Calculations with PET-OMat-S in UPET supplied the elastic constant C13 and minimum optical phonon frequency shown below for 11 crystals that contain zinc.

| crystal | C13 (GPa) | min. optical phonon at Γ (cm⁻¹) |
|---|---|---|
| Zn3Pt3Sn2 (P-6m2) | 105.05 | 26.71 |
| V3Zn3Ga2N2 (P-4m2) | 70.49 | 33.69 |
| Y2ZnPdSn4 (P4/mmm) | 49.98 | 43.06 |
| MgZn3CdTe5 (R3m) | 23.52 | 23.86 |
| ZnHgPbSe3 (P3m1) | 26.16 | 10.68 |
| ZnSnTeSe (R3m) | 3.47 | 16.80 |
| LaZn2Re (P4/mmm) | 84.12 | 90.99 |
| ZnGa6SiN8 (P-42m) | 124.60 | 139.86 |
| Zn4Te2SeS (P3m1) | 27.54 | 34.03 |
| Zn4Ni3Pt (R3) | 119.67 | 51.03 |
| Zn5CuO6 (P3m1) | 90.57 | 46.16 |

No crystal in the table exceeds the elastic constant C13 of ZnGa6SiN8, which is 124.60 GPa, and none falls below that of ZnSnTeSe, which is 3.47 GPa. On the whole, the elastic constant C13 is higher where the minimum optical phonon frequency is higher. One exception is Y2ZnPdSn4: its minimum optical phonon frequency of 43.06 cm⁻¹ is higher than the 26.71 cm⁻¹ of Zn3Pt3Sn2, but its elastic constant C13, 49.98 GPa, is lower than that of Zn3Pt3Sn2, 105.05 GPa. Among the entries, 3 crystals contain tellurium. Their mean elastic constant C13 is 18.18 GPa, while that of the others is 83.83 GPa.